The table lists the minimum direct gaps of 9 crystals that contain tellurium, calculated with HSE06@PBE in GPAW 26.7.0. The crystal structures were relaxed with PBE before these calculations. The mean atomic mass is computed from the formula and is not an output of the calculations.

| crystal | mean atomic mass (u) | minimum direct gap (eV) |
|---|---|---|
| HfTeO4 (Cmmm) | 61.7 | 2.804 |
| MgZn3Te4 (P3m1) | 91.4 | 1.988 |
| Zn3TeSeS (Cm) | 72.5 | 1.833 |
| LiBiTe2 (R3m) | 117.8 | 1.775 |
| Ge3SnTe2SeS (Pm) | 87.9 | 1.196 |
| Cd2TeSe (P-4m2) | 107.8 | 1.075 |
| Cd5Te2Se3 (Imm2) | 105.4 | 0.941 |
| In4Te3S (Cmmm) | 109.3 | 0.510 |
| GeSn2Te3 (P-3m1) | 115.5 | 0.358 |

The largest and smallest values of minimum direct gap are found for HfTeO4 (2.804 eV) and GeSn2Te3 (0.358 eV) respectively. As a rule, the minimum direct gap falls as the mean atomic mass rises, although individual crystals deviate. LiBiTe2 is an exception to this: its mean atomic mass is higher than that of Cd5Te2Se3 (117.8 u against 105.4 u), yet its minimum direct gap is larger (1.775 eV against 0.941 eV).